## Band gaps computed for a set of crystals that contain fluorine

We ran AM05 calculations in Elk 10.4.9 on 8 crystals that contain fluorine and collected their band gaps in the table below. Keep in mind that the geometries were taken from an r2SCAN relaxation done beforehand. Keep in mind that the mean atomic mass is fixed by the formula and is not an output of the calculations.

```
crystal          structure  band gap (eV)  mean atomic mass (u)
KPtF3     cubic perovskite          0.000                 58.23
KPdF3     cubic perovskite          0.000                 40.50
NaNb4O5F            P4/mmm          0.000                 44.87
BaAsF                 Cmcm          0.000                 77.08
Li4Cl3F              Pm-3m          5.889                 19.14
Li2ClF              P4/mmm          6.541                 17.08
Li4ClF3              Pm-3m          7.572                 15.03
LiF              rock salt          9.323                 12.97
```

Split the table in two: the 4 crystals that contain lithium average 7.331 eV in band gap, and the rest average 0.000 eV. Where the band gap is larger, the mean atomic mass is usually lower.